### Crystals of space group P4/mmm that contain oxygen: band gap and volume per atom

For 11 crystals of space group P4/mmm that contain oxygen, the table gives the band gap and volume per atom as calculated with PBE in Quantum ESPRESSO 7.5.

| crystal | band gap (eV) | volume per atom (Å³) |
|---|---|---|
| Sr2SeO | 2.00 | 25.3 |
| Cs2LaTa2O8 | 0.00 | 18.1 |
| SnPbSO2 | 0.00 | 17.6 |
| Sr2GaAgO4 | 1.43 | 15.7 |
| KLaSn2O6 | 1.17 | 13.9 |
| NaLaSn2O6 | 1.35 | 13.6 |
| LiLaSn2O6 | 1.44 | 13.5 |
| Hf2InCuO6 | 0.00 | 13.5 |
| Sr2RuSnO6 | 0.00 | 13.2 |
| Ca2ScTaO6 | 2.10 | 13.1 |
| Ca2LiGaO4 | 0.00 | 12.3 |

We see a steady fall of the band gap in the series LiLaSn2O6 1.44 eV, NaLaSn2O6 1.35 eV, KLaSn2O6 1.17 eV, in which one element moves down its group. Sorting by band gap does not bring the volume per atom values into any clear order.